# Results for crystals that contain arsenic: transverse speed of sound, band gap and longitudinal speed of sound

What follows is a table of 16 crystals that contain arsenic together with their transverse speed of sound, band gap and longitudinal speed of sound, each value calculated with PBEsol in SIESTA.

| crystal | structure | transverse speed of sound (km/s) | band gap (eV) | longitudinal speed of sound (km/s) |
|---|---|---|---|---|
| Na2PdAs2 | Cmcm | 1.65 | 0.000 | 3.18 |
| Cu3AsSe4 | P-43m | 1.78 | 0.000 | 4.20 |
| CdSnAs2 | P-4m2 | 1.90 | 0.000 | 3.79 |
| Sn3As4 | P-43m | 2.02 | 0.474 | 3.60 |
| In5As2N3 | I-4m2 | 2.08 | 0.000 | 4.42 |
| In2AsN | P-4m2 | 2.12 | 0.000 | 4.38 |
| BaCd2As2 | P-3m1 | 2.14 | 0.322 | 3.77 |
| CdAsP | I2_12_12_1 | 2.18 | 0.547 | 4.00 |
| GaInSbAs | Pmm2 | 2.25 | 0.000 | 4.04 |
| CaZn2SbAs | P3m1 | 2.42 | 0.000 | 4.31 |
| Na3As | P6_3/mmc | 2.52 | 0.158 | 4.29 |
| Al3CuAs2Te2 | P-4m2 | 2.59 | 0.839 | 4.82 |
| AlGa2SbAs2 | P3m1 | 2.71 | 0.000 | 4.76 |
| Mg6As3P | R-3m | 3.39 | 0.528 | 5.83 |
| Al4As3P | Pmm2 | 3.52 | 1.233 | 6.24 |
| LiMgAs | half-Heusler | 3.52 | 1.502 | 5.70 |

Of the crystals in the table, Al4As3P has the highest longitudinal speed of sound, at 6.24 km/s, and Na2PdAs2 the lowest longitudinal speed of sound, at 3.18 km/s. In general, a higher transverse speed of sound goes along with a higher longitudinal speed of sound in these crystals, with some exceptions. The comparison between BaCd2As2 and Cu3AsSe4 departs from this pattern, since BaCd2As2 has the higher transverse speed of sound, 2.14 km/s against 1.78 km/s, while its longitudinal speed of sound is lower, 3.77 km/s against 4.20 km/s. If the crystals that contain phosphorus are taken separately, their 3 values of longitudinal speed of sound average 5.36 km/s, whereas the others average 4.25 km/s.

As is common for PBEsol, the calculated band gaps are typically smaller than measured band gaps. Calculations of this kind do not show whether all of these crystals can be made, and some of them exist only on paper.